For each of 14 point defects in crystals that contain selenium, we calculated the maximum gap near the Fermi level and substitution energy with PBEsol, using GPAW 26.7.0, and the results are collected in the table below.

\begin{tabular}{lrrrr}
\hline
crystal & crystal structure & defect & max. gap near the Fermi level (eV) & substitution energy (eV) \\
\hline
K2Se & I4/mmm & Bi-doped, +1.5\% biaxial strain in the (001) plane, cell of 24 atoms & 1.03 & 3.12 \\
Na6ZnSe4 & P6\_3mc & P-doped, cell of 44 atoms & 1.32 & 2.82 \\
CdCu2SiSe4 & I-4 & Bi-doped, cell of 32 atoms & 0.49 & 2.23 \\
Al2Se3 & Cc & As-doped, cell of 30 atoms & 0.85 & 1.93 \\
Zn2SeS & P-4m2 & P-doped, −0.8\% biaxial strain in the (001) plane, cell of 32 atoms & 1.48 & 1.89 \\
AlGaAg2Se4 & I-4 & Sn-doped, cell of 32 atoms & 0.22 & 1.86 \\
RbKSe3 & P1 & Sb-doped, cell of 30 atoms & 0.77 & 1.27 \\
AlCuGeSe4 & I-4 & Zn-doped, cell of 35 atoms & 0.94 & 1.18 \\
Zn3CdTe2Se2 & Pm & In-doped, cell of 32 atoms & 0.50 & 1.16 \\
GeSnSeS3 & P1 & Cl-doped, cell of 36 atoms & 0.74 & 0.12 \\
Cd2SeS & P3m1 & Al-doped, cell of 36 atoms & 0.36 & 0.04 \\
PbPSe3 & P2\_1/c & S-doped, cell of 40 atoms & 1.57 & -0.19 \\
WSe2 & – & V-doped, sheet, cell of 36 atoms & 1.54 & -0.20 \\
GeSb2Te3Se & – & Br-doped, sheet, cell of 28 atoms & 0.70 & -0.32 \\
\hline
\end{tabular}

We looked for a connection between maximum gap near the Fermi level and substitution energy in these data but found none that is clear. At one end of the range is Bi-doped K2Se, whose substitution energy is highest in the table at 3.12 eV, and at the other end is Br-doped GeSb2Te3Se, whose substitution energy is lowest, at -0.32 eV. If we separate out the 3 crystals that contain germanium, their substitution energy averages 0.33 eV, against 1.45 eV for the others.

Each defect here is neutral, and its energy is counted for atoms exchanged with the pure elements.